Table 1 lists the transverse speed of sound and estimated Vickers hardness of 9 crystals of space group P3m1, calculated at the PET-OMAD-S level with UPET 0.3.1.

```
crystal,transverse speed of sound (km/s),estimated Vickers hardness (GPa)
AlB2SbP2,3.98,9
AlGaIn4N6,3.06,9
Al3AsP2,3.75,6
AlInP2,3.05,5
Al2In6AsP7,2.69,5
SiGe3Sn2,2.41,4
Ga3InB2Sb6,2.19,4
AlIn3As4,2.25,4
In2SbAs,1.88,3
```

With few exceptions, the estimated Vickers hardness is higher where the transverse speed of sound is higher. For Al3AsP2 and AlGaIn4N6, the trend does not hold: the transverse speed of sound is 3.75 km/s for Al3AsP2 and 3.06 km/s for AlGaIn4N6, whereas the estimated Vickers hardness is 6 GPa and 9 GPa, respectively, so the estimated Vickers hardness of Al3AsP2 is lower. The 4 crystals that contain phosphorus have a mean transverse speed of sound of 3.37 km/s, compared with 2.36 km/s for the rest. Although their transverse speeds of sound are almost equal, 3.06 km/s for AlGaIn4N6 and 3.05 km/s for AlInP2, the estimated Vickers hardnesses differ markedly: 9 GPa against 5 GPa.